## Films that contain zinc, computed ionisation energy, surface energy, mean nearest-neighbour distance and minimum direct gap

Calculations with AM05 in SIESTA were carried out for 11 films that contain zinc. The table gives the resulting ionisation energy, surface energy, mean nearest-neighbour distance and minimum direct gap.

```
crystal           crystal structure    film  ionisation energy (eV)  surface energy (J/m²)  mean nearest-neighbour distance (Å)  minimum direct gap (eV)
ZnTe(11-20)                wurtzite   6.4 Å                    5.36                  0.289                                2.611                      2.6
ZnCd2SeS2(11-20)               P3m1   6.2 Å                    5.68                  0.446                                2.418                      2.0
SrZnNF(100)                  P4/nmm   5.5 Å                    3.19                  1.030                                2.165                      1.0
ZnHgS2(11-20)                   R3m   4.0 Å                    5.72                  0.286                                2.329                      2.3
MgZnSe2(10-10)               P6_3mc   7.2 Å                    5.99                  0.404                                2.464                      2.1
ZnCl2(110)                    I-42d  10.3 Å                    7.52                  0.253                                2.247                      3.8
BaZn2As2(101)                I4/mmm   3.9 Å                    3.73                  0.697                                2.614                      0.9
Ta2ZnO6(001)               P4_2/mnm   9.2 Å                    7.58                  1.844                                1.870                      2.9
Zn5TeSe2S2(100)               I-4m2   4.0 Å                    5.12                  0.348                                2.357                      2.3
ZnSnSb2(110)                  I-42d   8.8 Å                    4.42                  0.516                                2.698                      0.7
Zn3Cd2S5(11-20)                 R3m   7.8 Å                    6.19                  0.379                                2.342                      2.4
```

On the whole, the ionisation energy is higher where the minimum direct gap is larger, though the tendency is not strict. Comparing ZnTe(11-20) with MgZnSe2(10-10) gives a counterexample. The minimum direct gap is larger for ZnTe(11-20) (2.6 eV against 2.1 eV), while the ionisation energy is lower (5.36 eV against 5.99 eV). The largest minimum direct gap in the table belongs to ZnCl2(110), at 3.8 eV. The smallest belongs to ZnSnSb2(110), at 0.7 eV.